The table lists the calculated band gaps of 11 crystals of space group R3m, obtained with AM05 in Quantum ESPRESSO 7.5. Before the calculations, each structure was relaxed with r2SCAN. The column of mean atomic mass comes from the formula, not from the calculations.

```
crystal      mean atomic mass (u)  band gap (eV)
Sc2AlIn2N5                  41.66            0.9
Al3GaInP5                   42.04            1.1
KIO3                        42.80            2.5
BaTiO3                      46.64            2.3
Al3Ga2As3P2                 50.71            1.2
RbIO3                       52.07            2.8
TaNbVC2                     69.76            0.0
FeNi2Pd                     69.91            0.0
HfTaVC2                     86.88            0.0
AlIn4Sb2As3                 95.45            0.0
LaY                        113.91            0.0
```

- Nearly equal mean atomic mass does not imply similar band gap: Al3GaInP5 and KIO3 have 42.04 u and 42.80 u, but 1.1 eV and 2.5 eV.
- The crystals with a higher mean atomic mass mostly have a smaller band gap.
- RbIO3 runs against this tendency: its mean atomic mass is higher than that of Sc2AlIn2N5 (52.07 u vs. 41.66 u), but its band gap is larger (2.8 eV vs. 0.9 eV).
- Averaged over the 3 crystals that contain oxygen, the band gap is 2.5 eV. The remaining crystals average 0.4 eV.